# Maximum gap near the Fermi level and maximum atomic spin moment for a set of point defects in crystals that contain cadmium

Listed here are 7 point defects in crystals that contain cadmium with their maximum gap near the Fermi level and maximum atomic spin moment, each obtained from an HSE06+D3(BJ) calculation in VASP. All structures come from an earlier relaxation with r2SCAN.

```
crystal     crystal structure                                      defect  max. gap near the Fermi level (eV)  max. spin moment of an atom (μB)
Mg6ZnCdO8                P2/m  Mg vacancy (site 4 of 4), cell of 31 atoms                               3.728                              0.27
Mg2Cd2Te3S               Pmm2                  Ga-doped, cell of 32 atoms                               1.534                              0.11
ZnCd2SeS2                Imm2                  Au-doped, cell of 30 atoms                               1.118                              0.24
Mg2CdSe2S              Cmc2_1                                    8.33% As                               1.451                              0.33
Al2CdS4                   I-4                  Ge-doped, cell of 35 atoms                               2.225                              0.19
Mg3Zn2CdO6               P3m1  Mg vacancy (site 2 of 3), cell of 35 atoms                               1.511                              0.49
CdP2                   Pna2_1   P vacancy (site 1 of 2), cell of 23 atoms                               0.661                              0.22
```

At 0.49 μB, the maximum atomic spin moment of the Mg vacancy in Mg3Zn2CdO6 is the largest in the set, while Ga-doped Mg2Cd2Te3S comes lowest with 0.11 μB. No clear connection between maximum atomic spin moment and maximum gap near the Fermi level appears in these results. Averaged over the 3 crystals that contain zinc, the maximum atomic spin moment is 0.33 μB, compared with 0.21 μB for all others.